### Reading a table of crystals of space group P-3m1: density, formation energy and volume per atom

The density, formation energy and volume per atom of 19 crystals of space group P-3m1 appear in the table that follows. They come from calculations with MACE-MPA-0, carried out in MACE 0.3.16. The mean atomic mass is not a result of the calculations. It follows directly from the chemical formula. Whether all of these crystals can actually be made is not something these calculations reveal, and some have so far existed only on paper.

| crystal | mean atomic mass (u) | density (g/cm³) | formation energy (eV/atom) | volume per atom (Å³) |
|---|---|---|---|---|
| Ti2NbO6 | 31.6 | 5.26 | -2.781 | 10.0 |
| Mg2CdO3 | 34.8 | 5.29 | -2.228 | 10.9 |
| Nb2Pb4O9 | 77.2 | 7.74 | -1.906 | 16.6 |
| ScTlCu2O4 | 55.1 | 6.32 | -1.599 | 14.5 |
| HfAu2PbO4 | 105.5 | 10.89 | -1.428 | 16.1 |
| TiTaN2 | 64.2 | 10.25 | -1.253 | 10.4 |
| Zr2CN4 | 35.8 | 4.64 | -1.071 | 12.8 |
| Al3Rh2Ir | 79.8 | 9.77 | -1.057 | 13.6 |
| MgZn2S3 | 41.9 | 4.12 | -0.802 | 16.9 |
| Ca2HN | 23.8 | 2.34 | -0.765 | 16.9 |
| EuCd2As2 | 105.3 | 6.85 | -0.637 | 25.5 |
| In3Pd2 | 111.5 | 8.97 | -0.476 | 20.6 |
| Sn2PbS3 | 90.1 | 5.80 | -0.447 | 25.8 |
| MgZn2Te3 | 89.6 | 6.00 | -0.395 | 24.8 |
| Cr2Mo2CN3 | 43.7 | 7.80 | -0.336 | 9.3 |
| Au3PdSn4 | 146.5 | 10.59 | -0.268 | 23.0 |
| NiCu | 61.1 | 8.93 | 0.025 | 11.4 |
| RbNa5 | 33.4 | 1.23 | 0.031 | 45.2 |
| Ni5Pt | 81.4 | 11.26 | 0.036 | 12.0 |

At one end of the range of densities stands Ni5Pt, with 11.26 g/cm³. At the other end is RbNa5, with 1.23 g/cm³. Crystals with a higher mean atomic mass tend, on the whole, to have a higher density as well.

Compare EuCd2As2 with TiTaN2. The mean atomic mass of EuCd2As2 is higher (105.3 u against 64.2 u), while its density is lower (6.85 g/cm³ against 10.25 g/cm³). Heavier atoms alone do not make EuCd2As2 denser than TiTaN2. Its atoms occupy 25.5 Å³ each, compared with 10.4 Å³ in TiTaN2, and since density is mean atomic mass over volume per atom, this larger volume is the whole reason for its lower density. Although HfAu2PbO4 and EuCd2As2 share practically the same mean atomic mass (105.5 u, 105.3 u), their densities of 10.89 g/cm³ and 6.85 g/cm³ are clearly apart.